I calculated the electron affinity, ionisation energy, minimum direct gap and mean nearest-neighbour distance of 9 films that contain sulfur with LDA, using GPAW, and put the results in the table below.

| crystal | crystal structure | film | electron affinity (eV) | ionisation energy (eV) | minimum direct gap (eV) | mean nearest-neighbour distance (Å) |
|---|---|---|---|---|---|---|
| Hg2TeS(11-20) | R3m | 6.5 Å | 4.6 | 5.3 | 0.7 | 2.545 |
| ZnCd2SeS2(010) | Cm | 6.0 Å | 4.2 | 5.9 | 1.7 | 2.343 |
| GeSnS2(010) | Cm | 7.7 Å | 4.1 | 4.8 | 0.8 | 2.475 |
| Pb3TeSeS(11-20) | P3m1 | 8.6 Å | 4.0 | 4.9 | 1.0 | 2.794 |
| Zn3SeS2(010) | Cc | 5.7 Å | 4.0 | 6.1 | 2.3 | 2.260 |
| MgS(10-10) | wurtzite | 13.9 Å | 3.4 | 6.5 | 3.1 | 2.378 |
| NaLuS2(11-20) | R-3m | 5.7 Å | 3.1 | 4.8 | 1.6 | 2.599 |
| SrCa2S3(001) | – | 9 Å, Ca at the surface | 2.9 | 5.3 | 2.4 | 2.826 |
| SrS(001) | – | 9 Å, Sr at the surface | 2.4 | 4.7 | 2.3 | 2.928 |

- As a rough trend, the entries with a larger electron affinity have a smaller minimum direct gap.
- It doesn't hold for every pair. For Zn3SeS2(010) I get an electron affinity of 4.0 eV and a minimum direct gap of 2.3 eV, for NaLuS2(11-20) an electron affinity of 3.1 eV and a minimum direct gap of 1.6 eV, so Zn3SeS2(010) has the larger electron affinity but its minimum direct gap is larger.
- Likewise, MgS(10-10) has a larger electron affinity than SrS(001) (3.4 eV compared with 2.4 eV), and still its minimum direct gap is larger, at 3.1 eV compared with 2.3 eV.
- Of all the entries, MgS(10-10) comes out with the largest minimum direct gap (3.1 eV), while the smallest minimum direct gap belongs to Hg2TeS(11-20) (0.7 eV).